## Distance to the site's neighbours, density of states near the Fermi level and change in volume per atom of point defects in crystals that contain tungsten

Below are 11 point defects in crystals that contain tungsten. For each, the table gives distance to the site's neighbours, density of states near the Fermi level and change in volume per atom, calculated with PBEsol in the unnamed code.

```
crystal	crystal structure	defect	mean distance to neighbours (Å)	DOS within 0.4 eV of the Fermi level (states/eV per atom)	change in volume (%)
TiTaW2	P2/m	25% Bi	3.01	0.791	6.0
Hf3W3Sb2	R32	12.5% Ge	2.89	0.572	-0.8
WMo2	C2/m	6.25% Pb	2.81	0.576	1.8
Nb3W	Pmmm	8.33% Ta, −0.8% biaxial strain in the (100) plane	2.80	0.991	0.0
W2B	I4/mcm	Hf-doped, cell of 24 atoms	2.79	0.511	1.3
Ta2RuW	P4/mmm	Ti-doped, cell of 32 atoms	2.74	0.528	-0.4
W	bcc	Ni-doped, cell of 32 atoms	2.72	0.542	-0.8
Ir3W	P6_3/mmc	V-doped, cell of 24 atoms	2.71	0.537	-0.7
W4Si5Ge3	Cm	V-doped, cell of 36 atoms	2.62	0.202	-0.4
ThWB4	Cmmm	Fe-doped, cell of 24 atoms	2.41	0.355	-1.5
WMoSi4C6	P3m1	Bi-doped, cell of 48 atoms	2.20	0.338	2.4
```

Of all the crystals here, Nb3W with 8.33% Ta has the highest density of states near the Fermi level. Its value is 0.991 states/eV per atom. The lowest density of states near the Fermi level is that of V-doped W4Si5Ge3, 0.202 states/eV per atom. Crystals with a higher density of states near the Fermi level mostly have a larger distance to the site's neighbours as well. The trend is not strict. Take Nb3W with 8.33% Ta and Hf3W3Sb2 with 12.5% Ge. Nb3W with 8.33% Ta has the higher density of states near the Fermi level, 0.991 states/eV per atom against 0.572 states/eV per atom. But its distance to the site's neighbours is smaller, 2.80 Å against 2.89 Å. Look also at Ni-doped W and Hf-doped W2B. With 0.542 states/eV per atom, Ni-doped W has the higher density of states near the Fermi level of the two, while Hf-doped W2B has 0.511 states/eV per atom. In distance to the site's neighbours, though, Ni-doped W comes out smaller, with 2.72 Å against 2.79 Å for Hf-doped W2B.